### Table of band gap and effective electron mass, crystals of two elements

Below are band gap and effective electron mass of 12 crystals of two elements. The values come from PW91 calculations run in PySCF 2.15.1. The crystal structures used here had been relaxed with PBEsol. The mean atomic mass column comes from the chemical formula, not from the calculations.

\begin{tabular}{lrrrr}
\hline
crystal & structure & band gap (eV) & mean atomic mass (u) & electron mass (mₑ) \\
\hline
InP & zinc blende & 0.6 & 72.9 & 0.048 \\
TlBr & CsCl type & 1.6 & 142.1 & 0.179 \\
Na2Te & antifluorite & 2.0 & 57.9 & 0.208 \\
TlCl & CsCl type & 1.9 & 119.9 & 0.213 \\
Na2Se & antifluorite & 2.1 & 41.7 & 0.234 \\
TlI & CsCl type & 1.3 & 165.6 & 0.263 \\
SiC & zinc blende & 1.6 & 20.0 & 0.287 \\
Na2S & antifluorite & 2.5 & 26.0 & 0.288 \\
AlP & zinc blende & 1.6 & 29.0 & 0.318 \\
AlP & wurtzite & 2.0 & 29.0 & 0.319 \\
Na2O & antifluorite & 2.0 & 20.7 & 0.330 \\
Ge3C5 & P-43m & 1.3 & 34.7 & 0.347 \\
\hline
\end{tabular}

Ge3C5 has the largest effective electron mass, 0.347 mₑ. InP has the smallest, 0.048 mₑ. The table shows mean atomic mass falling as effective electron mass rises. Crystals with a larger effective electron mass mostly have a lower mean atomic mass. Ge3C5 and SiC go against this tendency. Ge3C5 has the larger effective electron mass (0.347 mₑ against 0.287 mₑ), yet its mean atomic mass is higher: 34.7 u against 20.0 u.